**Crystals that contain tin and their band gaps**

For 11 crystals that contain tin, we calculated the band gaps with r2SCAN0 as implemented in VASP. All structures were first relaxed with r2SCAN, a method other than the one used here. Unlike the other columns, the mean atomic mass was not calculated but taken from the formula.

```
crystal	mean atomic mass (u)	band gap (eV)
CuAgHgSnTe4 (I-4)	125.1	1.0
PtSnSe4 (Imma)	104.9	1.9
MgZnSn2As4 (I-4)	78.3	1.8
PtSnS4 (Imma)	73.7	2.5
ZnCu2SnSe3S (P1)	72.5	1.8
Cd2Ag4GeSnS8 (Pm)	69.0	2.5
Ba2TiSnO6 (P4/mmm)	53.7	5.2
SnO2 (I4_1/amd)	50.2	4.5
MnSnO3 (R-3)	44.3	3.6
Sc2Sn2O7 (Fd-3m)	39.9	5.7
VSnO4 (Pnc2)	38.9	3.4
```

A larger band gap generally goes with a lower mean atomic mass, although not in every case. Ba2TiSnO6 and VSnO4 run against this tendency. Ba2TiSnO6 has the larger band gap of the two (5.2 eV against 3.4 eV), yet its mean atomic mass is higher (53.7 u against 38.9 u). Sc2Sn2O7 shows the largest band gap, 5.7 eV. At the other end, CuAgHgSnTe4 has the smallest band gap, 1.0 eV.